# Calculated distance to the site's neighbours and maximum gap near the Fermi level for point defects in crystals that contain tellurium

Below, distance to the site's neighbours and maximum gap near the Fermi level for 18 point defects in crystals that contain tellurium. All of it was calculated in VASP 6.6.1 at the PBE level.

```
crystal      crystal structure                             defect  mean distance to neighbours (Å)  max. gap near the Fermi level (eV)
Zn3TeSeS                  P3m1          P-doped, cell of 24 atoms                            2.312                               0.685
TeO3                      R-3c         Cl-doped, cell of 32 atoms                            2.401                               0.835
TeO2                  P4_32_12          P-doped, cell of 24 atoms                            2.484                               1.149
Sc2Te2Se                     –                    12.5% Ge, sheet                            2.604                               0.582
Al2CdTe4                   I-4         Zn-doped, cell of 35 atoms                            2.679                               1.582
Zn4Cd4Te7Se                 Pm                           12.5% Al                            2.713                               0.588
MgTe2                     Pa-3         As-doped, cell of 24 atoms                            2.740                               0.955
ZnTe               zinc blende         Ag-doped, cell of 32 atoms                            2.756                               0.981
Cd4Te3Se                 P-43m         Sb-doped, cell of 32 atoms                            2.787                               0.270
MoTeS                        –                    8.33% Sb, sheet                            2.789                               0.851
ZnCdTe2                  P-4m2         Hg-doped, cell of 32 atoms                            2.859                               0.618
Sb2Te3                       –                    12.5% Si, sheet                            2.914                               0.533
ScSb3Te4Se2                  –  Sn-doped, sheet, cell of 20 atoms                            2.983                               0.641
CdTe                  wurtzite         Br-doped, cell of 36 atoms                            2.998                               0.577
BiSbTe3                      –                    16.7% As, sheet                            3.032                               0.520
HgZnTe2                   P3m1                           11.1% Bi                            3.043                               0.201
Pb2TeSe                     Pm         Sb-doped, cell of 24 atoms                            3.050                               0.517
Cd5Te3Se2                I-4m2                             20% Sb                            3.110                               0.411
```

The maximum gap near the Fermi level spans from HgZnTe2 with 11.1% Bi, at 0.201 eV, to Zn-doped Al2CdTe4, at 1.582 eV. On the whole, the crystals with a larger distance to the site's neighbours are the ones with a smaller maximum gap near the Fermi level. Compare MoTeS with 8.33% Sb and Sc2Te2Se with 12.5% Ge. The distance to the site's neighbours of MoTeS with 8.33% Sb is larger (2.789 Å against 2.604 Å), but its maximum gap near the Fermi level is larger (0.851 eV against 0.582 eV). The same thing happens with Br-doped CdTe and Sb-doped Cd4Te3Se. Br-doped CdTe has the larger distance to the site's neighbours of the two, 2.998 Å compared with 2.787 Å, and still its maximum gap near the Fermi level of 0.577 eV is larger than that of Sb-doped Cd4Te3Se, which is 0.270 eV. Ag-doped ZnTe and Sb-doped Cd4Te3Se have nearly the same distance to the site's neighbours, 2.756 Å and 2.787 Å, but clearly different maximum gaps near the Fermi level, 0.981 eV and 0.270 eV.